For 6 silver-doped crystals that contain silicon I have put together the substitution energy, distance to the site's neighbours and change in volume per atom below. None of these numbers are measured. They come from PBEsol calculations run in VASP 6.6.1.

```
crystal     crystal structure                      defect  substitution energy (eV)  mean distance to neighbours (Å)  change in volume (%)
Si3GeO8                  Immm  Ag-doped, cell of 36 atoms                      10.3                             1.99                  3.70
Si3SnO8                  Pmmm  Ag-doped, cell of 36 atoms                      10.2                             2.01                  3.51
NiCuSi           half-Heusler  Ag-doped, cell of 24 atoms                       0.7                             2.42                  2.04
NiPd2PtSi2              P-4m2  Ag-doped, cell of 24 atoms                       1.7                             2.67                  0.87
NiPtSi2                  P4mm  Ag-doped, cell of 32 atoms                       2.3                             2.57                  0.62
Mg2Si            antifluorite  Ag-doped, cell of 48 atoms                       0.5                             2.75                 -0.52
```

- As a rough guide, the crystals whose substitution energy is higher are mostly the ones whose distance to the site's neighbours is smaller.
- The tendency does not hold for Ag-doped NiPd2PtSi2 and Ag-doped NiCuSi. Although Ag-doped NiPd2PtSi2 has a higher substitution energy (1.7 eV against 0.7 eV), its distance to the site's neighbours (2.67 Å) is larger than that of Ag-doped NiCuSi (2.42 Å).
- If you separate out the 3 crystals that contain nickel, their mean substitution energy is 1.6 eV, compared with 7.0 eV for the rest.

Each defect is neutral, and its energy is counted relative to the pure elements for any atoms added or removed.